Longitudinal speed of sound and bulk modulus of crystals of space group Cm

The following table contains calculated longitudinal speed of sound and bulk modulus for 12 crystals of space group Cm. The calculations used PET-MAD-S 1.6 as implemented in UPET 0.3.1. Values of the mean atomic mass were not calculated but follow from the composition stated in the formula.

```
crystal       longitudinal speed of sound (km/s)  bulk modulus (GPa)  mean atomic mass (u)
Si2Ge3C7                                     7.2               126.1                    30
Ga6Sb5As                                     4.1                51.1                    92
TaWO3                                        5.5               220.8                    83
GeSnTeS                                      2.9                23.6                    88
Nb2V2N5                                      7.9               223.9                    40
Al5Ga3Sb4As4                                 4.8                58.2                    71
Hg10TeSe8S                                   2.8                45.4                   140
Ga5AsPN3                                     6.2               121.9                    50
TaNb3Sb2As2                                  5.2               141.3                   107
ZnCd2HgSe4                                   3.4                49.6                   101
CsNa3Se6                                     2.9                18.8                    68
Cu2HgSiSeS3                                  4.4                70.1                    66
```

In general, the bulk modulus is higher where the longitudinal speed of sound is higher. Si2Ge3C7 departs from this tendency: its longitudinal speed of sound is higher than that of TaWO3 (7.2 km/s against 5.5 km/s), yet its bulk modulus is lower (126.1 GPa against 220.8 GPa).

Calculations of this kind do not establish whether all of these crystals can be synthesized, and some of them exist only hypothetically.